With r2SCAN in VASP, the band gap and maximum atomic spin moment were calculated for 6 crystals of two elements. The results are listed in the table. A separate method, r2SCAN+rVV10, was used earlier to relax the structures. No calculation gives the mean atomic mass. It is read from the formula.

| crystal | band gap (eV) | mean atomic mass (u) | max. spin moment of an atom (μB) |
|---|---|---|---|
| ReCl6 (R-3) | 0.0 | 57.0 | 0.9 |
| VTe2 (CdI2 type) | 0.0 | 102.0 | 1.6 |
| VS2 (P6_3mc) | 0.0 | 38.4 | 1.2 |
| VTe2 (Pa-3) | 0.5 | 102.0 | 2.6 |
| CrBr3 (R-3) | 2.0 | 72.9 | 3.0 |
| CrCl3 (R-3) | 2.4 | 39.6 | 3.0 |

The band gap and the maximum atomic spin moment tend to rise together. A larger band gap is mostly found with a larger maximum atomic spin moment. The crystals that contain vanadium number 3. A mean band gap of 0.2 eV is found for them, against 1.5 eV for the rest.